The table below lists the mean nearest-neighbour distance and density of 16 elemental crystals, calculated with HSE06 in the unnamed code.

```
crystal	mean nearest-neighbour distance (Å)	density (g/cm³)
Pt (fcc)	2.7758	21.42
Cu (bcc)	2.5007	8.77
Si (diamond)	2.3554	2.32
Ti (Ibam)	2.7272	4.60
Fe (hcp)	2.3542	9.67
V (Fddd)	2.3817	6.38
In (bcc)	3.2753	7.05
Pt (I4/mmm)	2.7100	21.18
Ru (hcp)	2.6171	12.72
Rh (bcc)	2.6698	11.66
In (Cmcm)	3.3255	7.10
Rh (fcc)	2.6724	12.66
Ti (Fddd)	2.7431	4.63
W (Ibam)	2.6169	18.84
Sb (R-3m)	2.9055	6.49
Mo (Ibam)	2.5448	10.16
```

Knowing the density of a crystal in this table says little about its mean nearest-neighbour distance.